# Calculated maximum atomic spin moments across crystals of three elements

Using r2SCAN in VASP 6.6.1, we calculated the maximum atomic spin moments of 9 crystals of three elements, and the results are listed below. The geometries come from an earlier relaxation with PBE. Mean atomic mass needs no calculation of the crystal. It is fixed by the formula.

```json
[
  {"crystal": "TlFe3Te3 (P6_3/m)", "mean atomic mass (u)": 108, "max. spin moment of an atom (μB)": 2.548},
  {"crystal": "NdClO (Cmme)", "mean atomic mass (u)": 65, "max. spin moment of an atom (μB)": 2.680},
  {"crystal": "FeCoNi2 (P4/mmm)", "mean atomic mass (u)": 58, "max. spin moment of an atom (μB)": 3.037},
  {"crystal": "VWO4 (Pc)", "mean atomic mass (u)": 50, "max. spin moment of an atom (μB)": 1.763},
  {"crystal": "Zr2VN3 (I4/mmm)", "mean atomic mass (u)": 46, "max. spin moment of an atom (μB)": 2.104},
  {"crystal": "VWO5 (Pmn2_1)", "mean atomic mass (u)": 45, "max. spin moment of an atom (μB)": 0.908},
  {"crystal": "TiFe6Si6 (P6/mmm)", "mean atomic mass (u)": 42, "max. spin moment of an atom (μB)": 2.133},
  {"crystal": "MnGa2O4 (spinel)", "mean atomic mass (u)": 37, "max. spin moment of an atom (μB)": 4.466},
  {"crystal": "MnCoO3 (R-3)", "mean atomic mass (u)": 32, "max. spin moment of an atom (μB)": 2.982}
]
```

The largest maximum atomic spin moment in the table belongs to MnGa2O4 (4.466 μB). The smallest maximum atomic spin moment belongs to VWO5 (0.908 μB). There is no obvious link between mean atomic mass and maximum atomic spin moment among these crystals. Splitting the table, the 3 entries that contain vanadium come out at a mean maximum atomic spin moment of 1.592 μB, compared with 2.974 μB for the remainder.